## Density, Debye temperature and Fermi velocity of crystals of two elements

Table of density, Debye temperature and Fermi velocity, calculated with rev-vdW-DF2 in VASP, covering 11 crystals of two elements. Mean atomic mass comes straight from the formula, not from the calculations.

\begin{tabular}{lrrrrr}
\hline
crystal & structure & density (g/cm³) & mean atomic mass (u) & elastic Debye temperature (K) & mean Fermi velocity (×10⁵ m/s) \\
\hline
CdO & rock salt & 7.99 & 64 & 346.5 & 2.212 \\
SnS & NiAs type & 5.03 & 75 & 233.4 & 5.538 \\
YZn & CsCl type & 5.74 & 77 & 284.7 & 2.923 \\
NiPd3 & Cu3Au type & 11.22 & 94 & 324.2 & 2.565 \\
CuTe & NiAs type & 7.72 & 96 & 192.3 & 7.560 \\
CuTe & rock salt & 7.77 & 96 & 213.8 & 9.130 \\
HfN & rock salt & 13.89 & 96 & 500.2 & 10.728 \\
SnSe & NiAs type & 5.93 & 99 & 207.1 & 6.081 \\
AlIr & CsCl type & 13.40 & 110 & 367.8 & 4.376 \\
PtRu3 & Cu3Au type & 14.84 & 125 & 498.8 & 5.722 \\
MnPt3 & Cu3Au type & 17.88 & 160 & 313.6 & 3.925 \\
\hline
\end{tabular}

Of all entries, HfN shows the highest Debye temperature (500.2 K) and CuTe (NiAs type) the lowest (192.3 K). Where the density is higher, the Debye temperature tends to be higher as well.

Against the trend, CuTe (NiAs type) has a Debye temperature of 192.3 K, lower than the 233.4 K of SnS, even though its density of 7.72 g/cm³ is higher than the 5.03 g/cm³ of SnS. A further case: density is 17.88 g/cm³ for MnPt3 and 13.40 g/cm³ for AlIr, so MnPt3 has the higher density. Even so, the Debye temperature of MnPt3 (313.6 K) is lower than that of AlIr (367.8 K). Averaged over the 3 crystals that belong to the NiAs type, the Debye temperature is 210.9 K. The remaining crystals average 356.2 K.